## Calculated density of states near the Fermi level, mean nearest-neighbour distance and Fermi velocity for crystals of three elements

Calculations with r2SCAN in the unnamed code give the density of states near the Fermi level, mean nearest-neighbour distance and Fermi velocity shown here. The set holds 10 crystals of three elements. The calculations do not give the mean atomic mass. It follows directly from the formula.

| crystal | structure | DOS within 0.2 eV of the Fermi level (states/eV per atom) | mean atomic mass (u) | mean nearest-neighbour distance (Å) | mean Fermi velocity (×10⁵ m/s) |
|---|---|---|---|---|---|
| Cd2SbCl | R-3m | 0.2 | 95.51 | 2.9487 | 6.9 |
| AlNi2Cu | P4/mmm | 0.3 | 51.98 | 2.4779 | 4.7 |
| AlInP2 | R-3m | 0.4 | 50.94 | 2.5947 | 5.6 |
| TaVC2 | P-3m1 | 0.5 | 63.98 | 2.1744 | 3.6 |
| La2GaIn | P4/mmm | 0.5 | 115.59 | 3.3171 | 4.0 |
| ZrTi2O | Cmmm | 0.6 | 50.74 | 2.1444 | 3.1 |
| TaWGe | I4mm | 0.7 | 145.81 | 2.7576 | 5.3 |
| NbAlMo2 | P4/mmm | 0.7 | 77.95 | 2.6980 | 3.9 |
| TiAlRh2 | P4/mmm | 0.8 | 70.17 | 2.6306 | 3.1 |
| NiPdW2 | Pmmm | 0.9 | 133.20 | 2.6063 | 3.6 |

Mean nearest-neighbour distance spans from 2.1444 Å for ZrTi2O to 3.3171 Å for La2GaIn. So La2GaIn has the largest mean nearest-neighbour distance and ZrTi2O the smallest mean nearest-neighbour distance. There is a tendency here. Crystals with a higher mean atomic mass mostly show a larger mean nearest-neighbour distance too. One exception is TaVC2 compared with AlInP2. The mean atomic mass of TaVC2 is higher (63.98 u against 50.94 u). Its mean nearest-neighbour distance, 2.1744 Å, is still smaller than the 2.5947 Å of AlInP2.